The table below has 17 point defects in crystals that contain iron in it. The columns are distance to the site's neighbours, density of states near the Fermi level, maximum atomic spin moment and change in volume per atom. None of it is measured. It all comes from PBEsol runs in the unnamed code.

| crystal | crystal structure | defect | mean distance to neighbours (Å) | DOS within 0.4 eV of the Fermi level (states/eV per atom) | max. spin moment of an atom (μB) | change in volume (%) |
|---|---|---|---|---|---|---|
| Cr2FeS4 | spinel | Co-doped, cell of 28 atoms | 2.2788 | 0.565 | 2.6 | -1.692 |
| FeRuBi2O6 | R3 | Pb-doped, cell of 40 atoms | 2.3865 | 0.584 | 3.4 | 3.178 |
| Fe | bcc | Ni-doped, cell of 32 atoms | 2.4282 | 0.969 | 2.2 | 0.334 |
| Fe3Co4Ni5 | Amm2 | Cu-doped, cell of 24 atoms | 2.4785 | 0.859 | 2.7 | 0.410 |
| MnFe3Ni12 | P4/mmm | 4.17% Co | 2.4858 | 0.877 | 3.0 | -0.136 |
| Fe3Ni4 | R-3m | 8.33% Ga | 2.4870 | 1.079 | 2.4 | 0.467 |
| Fe3Ge2 | P-6m2 | 11.1% Al | 2.5003 | 0.812 | 1.8 | 1.684 |
| Fe11Si5 | Pm-3m | 10% Sb | 2.5008 | 0.807 | 2.6 | 2.700 |
| FeNi3 | Cu3Au type | 25% Ti | 2.5015 | 0.811 | 2.9 | 1.795 |
| Fe2CoNi2 | I4/mmm | Ga-doped, cell of 25 atoms | 2.5084 | 1.107 | 2.4 | 0.900 |
| FeCo | CsCl type | 3.7% Sc | 2.5105 | 0.833 | 2.8 | 1.028 |
| Fe2Co3Cu3 | P4mm | 8.33% Zn | 2.5146 | 0.866 | 2.6 | 0.205 |
| FeNi | R-3m | Pd-doped, cell of 32 atoms | 2.5372 | 1.067 | 2.5 | 1.628 |
| Fe3Re | P6_3/mmc | 16.7% Cd | 2.5759 | 1.186 | 0.7 | 1.902 |
| Mn2Fe3Ni7 | Fmmm | 4.76% Ag | 2.5786 | 1.070 | 2.8 | 2.077 |
| Zr2GaFe3 | P6_3/mmc | Sn-doped, cell of 36 atoms | 2.5829 | 0.712 | 1.5 | 1.484 |
| Fe7Co4Ni3 | P4/mmm | 7.14% Zn | 2.6043 | 0.984 | 2.7 | 0.298 |

For the change in volume per atom, the two ends are Pb-doped FeRuBi2O6 at 3.178 % and Co-doped Cr2FeS4 at -1.692 %. What about the distance to the site's neighbours and the change in volume per atom? In this table I don't see a clear link between them.